Computed formation energy and volume per atom across crystals of three elements

This table summarizes formation energy and volume per atom of 12 crystals of three elements, as computed at the PBE+D3(BJ) level with VASP.

| crystal | formation energy (eV/atom) | volume per atom (Å³) |
|---|---|---|
| AlGa3O6 (R3) | -2.1977 | 9.581 |
| VCrS4 (P-6m2) | -0.8901 | 15.875 |
| NbMoS4 (Pmma) | -1.0762 | 17.912 |
| ZnCuS2 (P-6m2) | -0.3119 | 18.605 |
| Pt3Se4S2 (Cm) | -0.3986 | 18.905 |
| Pt2Se3S (P-3m1) | -0.3898 | 19.098 |
| AlInS3 (Cm) | -0.8511 | 20.703 |
| WTeSe (P6_3mc) | -0.2885 | 21.923 |
| HgAsSe3 (C2/m) | 0.0132 | 25.764 |
| BiSbSe4 (P-6m2) | -0.0299 | 25.809 |
| Bi2Sb4Te9 (C2/m) | -0.1599 | 32.192 |
| LaSbTe4 (P-6m2) | -0.4302 | 33.811 |

Across the set, volume per atom spans 9.581 Å³ (AlGa3O6) to 33.811 Å³ (LaSbTe4). A higher formation energy mostly goes with a larger volume per atom, though not in every case. This does not hold for WTeSe and LaSbTe4: WTeSe has the higher formation energy (-0.2885 eV/atom against -0.4302 eV/atom), but its volume per atom is smaller (21.923 Å³ against 33.811 Å³). On average, volume per atom is 30.604 Å³ for the 3 crystals that contain antimony and 18.707 Å³ for the rest.